I ran PBE calculations in GPAW for 12 crystals of space group I-4m2 that contain selenium, and the table collects the resulting volume per atom, band gap and density. The mean atomic mass column comes from the chemical formula alone, not from the calculations.

| crystal | volume per atom (Å³) | band gap (eV) | density (g/cm³) | mean atomic mass (u) |
|---|---|---|---|---|
| ScBSe3 | 20.6 | 0.000 | 4.7 | 58.5 |
| W4BSe | 15.3 | 0.000 | 14.9 | 137.5 |
| Cd2HgSe3 | 30.0 | 0.000 | 6.1 | 110.4 |
| Ge4TeSeS2 | 22.5 | 0.000 | 5.2 | 70.2 |
| In2CdSe4 | 26.1 | 0.000 | 6.0 | 94.0 |
| SnBiSbSe4 | 29.1 | 0.000 | 6.2 | 109.3 |
| RbCd2AsSe | 34.9 | 0.000 | 4.4 | 92.8 |
| LaAlSe3 | 30.2 | 0.272 | 4.4 | 80.6 |
| ZnCd2Te2Se | 31.5 | 0.554 | 5.5 | 104.1 |
| Zn2CdSe2S | 24.2 | 0.995 | 5.0 | 72.2 |
| MgCd2Se3 | 28.7 | 1.088 | 4.7 | 81.0 |
| Zn2CdSeS2 | 23.1 | 1.234 | 4.6 | 64.4 |

Crystals with a higher mean atomic mass tend to have a higher density as well, though this is a tendency rather than a strict rule. The trend does not hold everywhere. RbCd2AsSe has a higher mean atomic mass than Ge4TeSeS2 (92.8 u vs. 70.2 u), and still its density (4.4 g/cm³) is lower than that of Ge4TeSeS2 (5.2 g/cm³). RbCd2AsSe ends up less dense even though its atoms weigh more on average. They are simply spread out more, with a volume per atom of 34.9 Å³ against 22.5 Å³ for Ge4TeSeS2. Because density is mean atomic mass over volume per atom, this is enough to put RbCd2AsSe below Ge4TeSeS2.